Mean nearest-neighbour distances in a set of crystals of space group P2

The following table contains calculated values: the mean nearest-neighbour distances of 10 crystals of space group P2, obtained with PBE in GPAW. The mean atomic mass is included for reference. It is derived from the formula, not from the calculations.

```
crystal	mean nearest-neighbour distance (Å)	mean atomic mass (u)
TaVTe4Se4	2.703	105.82
ZrWGe4	2.673	94.26
WSiGeS6	2.186	52.99
MgCdWMoO8	1.892	45.37
Co2WMoO8	1.886	43.80
MgZnW2O8	1.885	48.78
SiGe3O8	1.847	31.16
WSiGeO6	1.714	42.28
TiSiO4	1.691	23.32
GePbCO6	1.597	43.09
```

Of the crystals listed, TaVTe4Se4 has the largest mean nearest-neighbour distance, 2.703 Å, and GePbCO6 the smallest, 1.597 Å. As the mean atomic mass increases, the mean nearest-neighbour distance mostly increases too. Compare GePbCO6 with SiGe3O8. The mean atomic mass is higher for GePbCO6 (43.09 u, against 31.16 u), while the mean nearest-neighbour distance of GePbCO6 is smaller (1.597 Å, against 1.847 Å). It should be kept in mind that such calculations do not establish whether every one of these crystals can be made. Some are known only on paper.